The table below gives the substitution energy and distance to the site's neighbours of 11 palladium-doped crystals, calculated with r2SCAN+rVV10 in the unnamed code.

| crystal | crystal structure | defect | substitution energy (eV) | mean distance to neighbours (Å) |
|---|---|---|---|---|
| AlPt3 | I4/mcm | Pd-doped, cell of 32 atoms | 0.122 | 2.7528 |
| Ru | fcc | Pd-doped, cell of 27 atoms | 0.233 | 2.7071 |
| CaRh2 | cubic Laves | Pd-doped, cell of 24 atoms | -0.439 | 2.6819 |
| Al8CoCuRu2 | P4/mmm | Pd-doped, cell of 48 atoms | 0.514 | 2.5436 |
| Fe | bcc | Pd-doped, cell of 32 atoms | -0.302 | 2.5340 |
| Cu2ZnSnSe4 | I-42m | Pd-doped, cell of 32 atoms | 0.801 | 2.4777 |
| Sb2S3 | Pnma | Pd-doped, cell of 40 atoms | 0.992 | 2.4249 |
| Hf3N4 | I-43d | Pd-doped, cell of 28 atoms | 8.304 | 2.3854 |
| LiNbO3 | R3c | Pd-doped, cell of 70 atoms | 5.433 | 2.3037 |
| SiC | P6_3mc | Pd-doped, cell of 48 atoms | 5.237 | 2.0659 |
| LaAlO3 | R-3c | Pd-doped, cell of 40 atoms | 8.874 | 2.0440 |

The substitution energy and the distance to the site's neighbours broadly move in opposite directions: entries whose substitution energy is higher mostly have a distance to the site's neighbours that is smaller. Pd-doped AlPt3 and Pd-doped CaRh2 illustrate an exception: the substitution energy of Pd-doped AlPt3 (0.122 eV) is higher than that of Pd-doped CaRh2 (-0.439 eV), but the distance to the site's neighbours of Pd-doped AlPt3 (2.7528 Å) is larger than that of Pd-doped CaRh2 (2.6819 Å). Energies are quoted for neutral defects and refer to atoms being exchanged with the pure elements.